# Table of formation energies for crystals of space group I-4m2

The 10 crystals of space group I-4m2 in the table are listed with their formation energies. These were obtained from calculations with PBE in VASP 6.6.1. The mean atomic mass is not a calculated result. It follows from the formula.

\begin{tabular}{lrr}
\hline
crystal & formation energy (eV/atom) & mean atomic mass (u) \\
\hline
B3AsN2 & -0.18 & 22.6 \\
ScAgSO & -1.40 & 50.2 \\
BaSrCu4O4 & -1.37 & 54.3 \\
GaCu2IN2 & 0.37 & 58.6 \\
SrAlGa3 & -0.39 & 64.8 \\
Si4Ge5Pb & 0.12 & 68.3 \\
CaCoPdAs2 & -0.59 & 71.1 \\
GaIn4As5 & -0.25 & 90.4 \\
La2Ga5In5Ni & -0.29 & 96.9 \\
InGeBiTe4 & -0.08 & 129.5 \\
\hline
\end{tabular}

The highest formation energy belongs to GaCu2IN2 (0.37 eV/atom), the lowest formation energy to ScAgSO (-1.40 eV/atom). No clear connection between the formation energy and the mean atomic mass can be seen here.